This table contains 13 point defects in crystals that contain germanium. Their change in volume per atom and distance to the site's neighbours were computed in Quantum ESPRESSO with LDA.

```
crystal    crystal structure                                            defect  change in volume (%)  mean distance to neighbours (Å)
Ge2SeS                   R3m                                          12.5% Cu                −2.098                             2.74
SiGeO4                  Cmmm  25% Ga, −2.25% biaxial strain in the (001) plane                 0.397                             1.90
Si3Ge3N8                  Pm                         C-doped, cell of 28 atoms                 0.993                             1.84
Co4SiGe3                  R3    25% Fe, −1% biaxial strain in the (0001) plane                 0.153                             2.57
ZrGeO4                 I-4m2                        Ta-doped, cell of 30 atoms                 0.837                             1.97
Ge                  P6_3/mmc     25% N, −2% biaxial strain in the (0001) plane               −16.715                             2.21
SiGe                wurtzite                                          5.56% In                 1.498                             2.53
Pt2Ge                  P-62m                                          16.7% Pd                −0.786                             2.69
Si4Ge7Sn                P3m1                                             25% P                −0.251                             2.47
Si2GeC                    Cm                                           16.7% B                 0.852                             1.98
SiGe9                    R3m                                           11.1% P                −1.012                             2.36
Ti4Co7Ge6              Im-3m                                          14.3% Ru                 2.587                             2.41
Zr2SiGeO8                I-4                         V-doped, cell of 24 atoms                −3.216                             2.09
```

For Ge2SeS with 12.5% Cu a distance to the site's neighbours of 2.74 Å was obtained, the largest in the set, and for C-doped Si3Ge3N8 one of 1.84 Å, the smallest. No consistent trend of the change in volume per atom with the distance to the site's neighbours could be identified in the table. The 3 crystals that contain oxygen have a mean distance to the site's neighbours of 1.99 Å. For the others, the mean is 2.38 Å.